Calculated mean nearest-neighbour distance and isotopically pure lattice thermal conductivity at 300 K of crystals that contain indium

Calculations with PET-MAD-S 1.6+D3(BJ) in UPET provide the mean nearest-neighbour distance and isotopically pure lattice thermal conductivity at 300 K of the 15 crystals that contain indium shown in the table below.

\begin{tabular}{lrrr}
\hline
crystal & structure & mean nearest-neighbour distance (Å) & lattice thermal conductivity at 300 K, single isotopes (W/(m K)) \\
\hline
AlInO3 & R32 & 1.9648 & 10.22 \\
GaInO3 & R32 & 2.0208 & 10.39 \\
AlIn2Sb3 & I-4m2 & 2.7409 & 11.02 \\
In4Sb3As & P-43m & 2.7208 & 11.66 \\
ScInO3 & R32 & 2.0911 & 11.86 \\
Ga3In2Sb5 & I-4m2 & 2.6882 & 12.58 \\
InCuO2 & P6\_3/mmc & 1.9130 & 16.79 \\
InSb & zinc blende & 2.8172 & 17.00 \\
Ga3In2As5 & I-4m2 & 2.4925 & 17.46 \\
GaInO3 & P6\_3/mmc & 1.9832 & 23.85 \\
InAs & zinc blende & 2.6294 & 25.33 \\
Al2InP3 & P3m1 & 2.3833 & 34.94 \\
Ga3In2P5 & I-4m2 & 2.3988 & 44.76 \\
InP & wurtzite & 2.5432 & 66.43 \\
InP & zinc blende & 2.5441 & 71.26 \\
\hline
\end{tabular}

At the extremes of the table are InP (zinc blende), whose isotopically pure lattice thermal conductivity at 300 K of 71.26 W/(m K) is the highest isotopically pure lattice thermal conductivity at 300 K listed, and AlInO3, whose isotopically pure lattice thermal conductivity at 300 K of 10.22 W/(m K) is the lowest isotopically pure lattice thermal conductivity at 300 K. Within this set of crystals, the isotopically pure lattice thermal conductivity at 300 K does not appear to depend on the mean nearest-neighbour distance in any systematic way.